# Table of minimum direct gap and longitudinal speed of sound for crystals of space group I-42m

The table lists the minimum direct gap and longitudinal speed of sound of 15 crystals of space group I-42m. All values were calculated with PBEsol in VASP.

| crystal | minimum direct gap (eV) | longitudinal speed of sound (km/s) |
|---|---|---|
| Li3PO4 | 6.5 | 7.40 |
| Mg2GaCuSe4 | 1.0 | 4.40 |
| GaAl3As4 | 1.4 | 5.53 |
| Al3InP4 | 1.6 | 6.69 |
| AlIn3As4 | 0.2 | 4.36 |
| Li3NbO4 | 5.3 | 5.71 |
| CaAg2GeO4 | 0.3 | 4.43 |
| Be2GaCuS4 | 2.4 | 6.64 |
| NbCu3S4 | 0.5 | 4.90 |
| Al4CSN2 | 0.9 | 9.57 |
| AlIn3P4 | 1.2 | 5.26 |
| Mg2AlCuS4 | 2.1 | 6.12 |
| Zn2AlCuS4 | 1.7 | 5.81 |
| Tl2HgSiTe4 | 0.4 | 2.32 |
| CdAg2SiTe4 | 0.2 | 3.42 |

- The minimum direct gap and the longitudinal speed of sound tend to rise together. A larger minimum direct gap usually goes with a higher longitudinal speed of sound.
- An exception is Li3NbO4. Its minimum direct gap of 5.3 eV is larger than the 0.9 eV of Al4CSN2. Its longitudinal speed of sound of 5.71 km/s is lower than the 9.57 km/s of Al4CSN2.
- We can split the table in two. The 3 crystals that contain oxygen average 4.0 eV in minimum direct gap. The others average 1.1 eV.